Crystals of space group P-3: lattice parameter c, formation energy and shear modulus

I ran PBE calculations in VASP for 7 crystals of space group P-3, and the table gives the resulting lattice parameter c, formation energy and shear modulus.

```
crystal       c (Å)  formation energy (eV/atom)  shear modulus (GPa)
SrLi2MgP2O8  6.9978                      -2.652                52.81
CaLi2MgP2O8  6.8763                      -2.622                46.44
Li2MgPbP2O8  7.0463                      -2.337                49.84
BaNa2MgN2O8  7.3971                      -1.237                39.05
HfTl2As2S6   7.4711                      -0.623                13.59
TiTl2As2S6   7.4162                      -0.541                14.00
Tl2SnAs2S6   7.4986                      -0.307                11.71
```

The highest shear modulus in the table belongs to SrLi2MgP2O8 (52.81 GPa), and the lowest to Tl2SnAs2S6 (11.71 GPa). Crystals with a higher shear modulus tend to have a lower formation energy, although the trend is not strict. An exception is Li2MgPbP2O8: its shear modulus (49.84 GPa) is higher than that of CaLi2MgP2O8 (46.44 GPa), yet its formation energy (-2.337 eV/atom) is higher than that of CaLi2MgP2O8 (-2.622 eV/atom). Averaged over the 3 crystals that contain sulfur, the shear modulus is 13.10 GPa. For the rest of the table the mean is 47.03 GPa.